# Crystals that contain sulfur and their band gaps

This table covers 13 crystals that contain sulfur. Their band gaps were calculated with HSE06@PBE using GPAW. The crystal structures had been relaxed with PBE before these calculations. Being fixed by the formula, the mean atomic mass is listed for reference and was not calculated.

```
crystal,mean atomic mass (u),band gap (eV)
Pb2SeS (R-3m),131.36,0.8
RbAgAu6S4 (Cm),125.28,1.7
HfS2 (Pa-3),80.87,1.5
Zn4Te2SeS (Pmm2),78.47,1.7
Zn5Te2Se2S (Cm),77.21,1.7
CdS (rock salt),72.23,1.1
MgSnSeS (R3m),63.51,0.9
Ga4Se3S3 (P1),61.20,2.0
Mg2HgS3 (P6_3mc),57.56,2.0
MgCd2S3 (I-4m2),57.55,2.6
Mg3TeSeS (P3m1),51.92,2.2
Li2CdSiS4 (I-4),35.33,4.2
Zn2SO4 (P2/c),32.40,3.5
```

Of the crystals listed, Li2CdSiS4 has the largest band gap, 4.2 eV, and Pb2SeS the smallest, 0.8 eV. A larger band gap goes, on the whole, with a lower mean atomic mass. Compared with MgSnSeS, RbAgAu6S4 has a larger band gap, 1.7 eV against 0.9 eV. Even so, its mean atomic mass of 125.28 u is higher than that of MgSnSeS, 63.51 u.